The minimum direct gap and electron affinity of 8 films with (110) faces that contain phosphorus follow. They were calculated with GPAW, using PBE.

<table>
<tr><th>crystal</th><th>crystal structure</th><th>film</th><th>minimum direct gap (eV)</th><th>electron affinity (eV)</th></tr>
<tr><td>YPbPSe(110)</td><td>P4/mmm</td><td>11.8 Å</td><td>0.2</td><td>3.27</td></tr>
<tr><td>GaP(110)</td><td>zinc blende</td><td>3.9 Å</td><td>2.2</td><td>3.55</td></tr>
<tr><td>Ga2AsP(110)</td><td>–</td><td>8 Å, P at the surface</td><td>1.2</td><td>4.06</td></tr>
<tr><td>AlP(110)</td><td>–</td><td>8 Å, P at the surface</td><td>1.8</td><td>4.32</td></tr>
<tr><td>LiPS3(110)</td><td>C2/m</td><td>5.6 Å</td><td>2.1</td><td>4.34</td></tr>
<tr><td>In2AsP(110)</td><td>I-42d</td><td>17.2 Å</td><td>0.6</td><td>4.41</td></tr>
<tr><td>Al5As3P2(110)</td><td>–</td><td>10 Å, P at the surface</td><td>1.3</td><td>4.59</td></tr>
<tr><td>Ge6P2N4O3(110)</td><td>–</td><td>9 Å, P at the surface</td><td>0.6</td><td>4.98</td></tr>
</table>

In this table the electron affinity and the minimum direct gap show no clear relation.